Table of maximum gap near the Fermi level and defect formation energy, point defects in crystals that contain magnesium

The table lists the maximum gap near the Fermi level and defect formation energy of 19 point defects in crystals that contain magnesium. All values were calculated with PBE in VASP 6.6.1.

| crystal | crystal structure | defect | max. gap near the Fermi level (eV) | defect formation energy (eV) |
|---|---|---|---|---|
| MgCdSn2O6 | Cm | Sn vacancy (site 2 of 2), cell of 29 atoms | 1.0 | 10.4 |
| Mg2TiGeO6 | R3 | Mg-on-Ti antisite, cell of 40 atoms | 3.2 | 6.3 |
| Mg2Al3InO8 | Cm | O vacancy (site 7 of 8), cell of 55 atoms | 1.9 | 6.2 |
| Mg5ZnO6 | P-6m2 | O vacancy (site 4 of 4), cell of 35 atoms | 2.3 | 4.4 |
| La4MgS6O | P6_3mc | Mg-on-La antisite (10-fold site), cell of 24 atoms | 2.6 | 4.3 |
| MgZnSeS | P3m1 | Zn vacancy (next to 3 S and 1 Se), cell of 47 atoms | 1.8 | 4.0 |
| Mg3ZnF8 | Pmmm | Zn-on-Mg antisite (site 2 of 3), cell of 36 atoms | 5.2 | 3.8 |
| MgZn5S6 | Cm | S vacancy (site 1 of 6), cell of 35 atoms | 2.0 | 3.6 |
| MgZn4O5 | R3m | Zn interstitial, cell of 31 atoms | 0.5 | 3.5 |
| CaMgH4 | P2_1/m | Ca vacancy, cell of 23 atoms | 2.3 | 3.3 |
| Ca2Mg4AsN3 | Cm | Ca interstitial, cell of 51 atoms | 0.4 | 2.3 |
| Mg3Al2N4 | C2/c | Al-on-Mg antisite (6-fold site), cell of 36 atoms | 2.4 | 2.1 |
| MgZn2SeS2 | P3m1 | Mg interstitial, cell of 25 atoms | 0.7 | 2.0 |
| Ba2MgWO6 | Fm-3m | H interstitial, cell of 31 atoms | 2.7 | 1.7 |
| Mg3CdTe4 | P-43m | Te interstitial, cell of 33 atoms | 1.4 | 1.5 |
| MgCO3 | R-3c | Li interstitial, cell of 41 atoms | 2.9 | 1.4 |
| Mg2ZnCdTe4 | P1 | Mg-on-Zn antisite (site 2 of 2), cell of 32 atoms | 1.5 | −0.9 |
| Mg2Cd2TeSe3 | Pmm2 | O interstitial, cell of 33 atoms | 1.0 | −1.2 |
| MgZnO2 | C2/m | Mg-on-Zn antisite, cell of 32 atoms | 2.2 | −2.9 |

The defect formation energy gives no useful guide to the maximum gap near the Fermi level for these crystals. The maximum gap near the Fermi level is largest for the Zn-on-Mg antisite in Mg3ZnF8 and smallest for the Ca interstitial in Ca2Mg4AsN3. The two values are 5.2 eV and 0.4 eV. Defect energies here are for neutral defects. Atoms are exchanged with the pure elements.